This table gives calculated values of the c-axis Drude plasma energy and c-axis product of resistivity and mean free path for 7 crystals that contain copper. The calculations used PBE as implemented in SIESTA 5.4.2. All structures used here had previously been relaxed with PBEsol.

\begin{tabular}{lrrr}
\hline
crystal & structure & c-axis Drude plasma energy (eV) & c-axis product of resistivity and mean free path (×10⁻¹⁶ Ω m²) \\
\hline
AlCu2Pt & R-3m & 4.394 & 19.0 \\
AlNiCu2 & R-3m & 4.578 & 12.7 \\
CuRh & P3m1 & 5.060 & 8.7 \\
CuRh & P4/mmm & 5.802 & 5.6 \\
AlCu & P3m1 & 7.068 & 9.7 \\
CuAu & P4/mmm & 8.557 & 8.7 \\
AlCu & P4/mmm & 9.133 & 6.5 \\
\hline
\end{tabular}

Of the crystals in the table, AlCu (P4/mmm) has the highest c-axis Drude plasma energy at 9.133 eV, and AlCu2Pt has the lowest, at 4.394 eV. On the whole, the crystals whose c-axis Drude plasma energy is higher are those whose c-axis product of resistivity and mean free path is smaller. CuAu and CuRh (P4/mmm) go against this tendency. The c-axis Drude plasma energy of CuAu is higher (8.557 eV against 5.802 eV), while its c-axis product of resistivity and mean free path is larger: 8.7 ×10⁻¹⁶ Ω m² against 5.6 ×10⁻¹⁶ Ω m².